For 17 point defects in crystals that contain zinc I calculated the gap between filled and empty levels and maximum atomic spin moment with HSE06, using the unnamed code, and the following table sets out the results. The geometries used here come from an earlier relaxation with r2SCAN, which is a different method.

<table>
<tr><th>crystal</th><th>crystal structure</th><th>defect</th><th>gap between filled and empty levels (eV)</th><th>max. spin moment of an atom (μB)</th></tr>
<tr><td>ZnCu2SiS4</td><td>Pmn2_1</td><td>As-doped, cell of 32 atoms</td><td>0.692</td><td>0.23</td></tr>
<tr><td>ZnO</td><td>R3m</td><td>Zn vacancy (site 1 of 4), cell of 31 atoms</td><td>0.357</td><td>0.53</td></tr>
<tr><td>Zn3Ga2Se6</td><td>R3</td><td>Ga vacancy (site 1 of 2), cell of 43 atoms</td><td>0.146</td><td>0.47</td></tr>
<tr><td>Zn4SeS3</td><td>P-43m</td><td>In-doped, cell of 32 atoms</td><td>0.282</td><td>0.18</td></tr>
<tr><td>MgZnO2</td><td>P3m1</td><td>P-doped, cell of 36 atoms</td><td>0.000</td><td>0.33</td></tr>
<tr><td>Zn2AlCuS4</td><td>I-42m</td><td>Ti-doped, cell of 40 atoms</td><td>2.378</td><td>0.84</td></tr>
<tr><td>ZnAlNO</td><td>Pmc2_1</td><td>As-doped, cell of 32 atoms</td><td>0.941</td><td>0.33</td></tr>
<tr><td>Ba3ZnN2O</td><td>P4/mmm</td><td>Ge-doped, cell of 28 atoms</td><td>0.000</td><td>0.18</td></tr>
<tr><td>ZnWO4</td><td>P2/c</td><td>N-doped, cell of 24 atoms</td><td>1.869</td><td>0.57</td></tr>
<tr><td>Mg2ZnO3</td><td>P2/m</td><td>Li-doped, cell of 48 atoms</td><td>0.000</td><td>0.15</td></tr>
<tr><td>ZnGeO3</td><td>Pnma</td><td>In-doped, cell of 40 atoms</td><td>0.000</td><td>0.17</td></tr>
<tr><td>ZnTe</td><td>zinc blende</td><td>Rh-doped, cell of 32 atoms</td><td>1.141</td><td>1.68</td></tr>
<tr><td>Zn2CdO3</td><td>Cmc2_1</td><td>Ni-doped, cell of 24 atoms</td><td>1.200</td><td>1.66</td></tr>
<tr><td>Cu2ZnSnSe4</td><td>I-4</td><td>As-doped, cell of 40 atoms</td><td>0.170</td><td>0.12</td></tr>
<tr><td>Zn3TeO6</td><td>R3</td><td>8.33% Fe</td><td>0.415</td><td>3.46</td></tr>
<tr><td>ZnSiN2</td><td>I-42d</td><td>Li-doped, cell of 32 atoms</td><td>0.000</td><td>0.17</td></tr>
<tr><td>ZnSe</td><td>zinc blende</td><td>middle pair of Fe dopants, cell of 54 atoms</td><td>2.384</td><td>3.53</td></tr>
</table>

As a rough rule, the larger the maximum atomic spin moment, the larger the gap between filled and empty levels, with some exceptions. I would point to P-doped MgZnO2 and As-doped Cu2ZnSnSe4 as a case that goes against this. Although P-doped MgZnO2 has the larger maximum atomic spin moment (0.33 μB, compared with 0.12 μB), its gap between filled and empty levels (0.000 eV) is smaller than that of As-doped Cu2ZnSnSe4 (0.170 eV). Here is another case that does not fit. Compared with N-doped ZnWO4, Zn3TeO6 with 8.33% Fe has the larger maximum atomic spin moment, 3.46 μB against 0.57 μB, and still its gap between filled and empty levels is smaller: 0.415 eV as opposed to 1.869 eV. Of the crystals in the table, ZnSe (middle pair of Fe dopants) has the largest maximum atomic spin moment (3.53 μB) and As-doped Cu2ZnSnSe4 the smallest (0.12 μB).